Below are 6 point defects in crystals that contain barium, each with its substitution energy and change in volume per atom as calculated with LDA in the unnamed code.

| crystal | crystal structure | defect | substitution energy (eV) | change in volume (%) |
|---|---|---|---|---|
| BaTiO3 | Amm2 | Sr-doped, cell of 40 atoms | -0.12 | -0.80 |
| BaPtP | P2_13 | Se-doped, cell of 48 atoms | 0.18 | 0.72 |
| BaSrNb2O6 | Fm-3m | In-doped, cell of 30 atoms | 3.19 | 1.42 |
| Ba2IrO4 | I4/mmm | P-doped, cell of 35 atoms | 5.15 | 3.15 |
| BaGa6Ir | P4/mmm | La-doped, cell of 32 atoms | -0.63 | -1.43 |
| BaGe | Cmcm | Cs-doped, cell of 32 atoms | 1.26 | 0.78 |

Sorting the crystals by change in volume per atom gives exactly the same order as sorting them by substitution energy, with no exception. Of all entries, P-doped Ba2IrO4 reaches the largest change in volume per atom (3.15 %), while La-doped BaGa6Ir shows the smallest (-1.43 %). The defect energies refer to neutral defects, with atoms exchanged with the pure elements.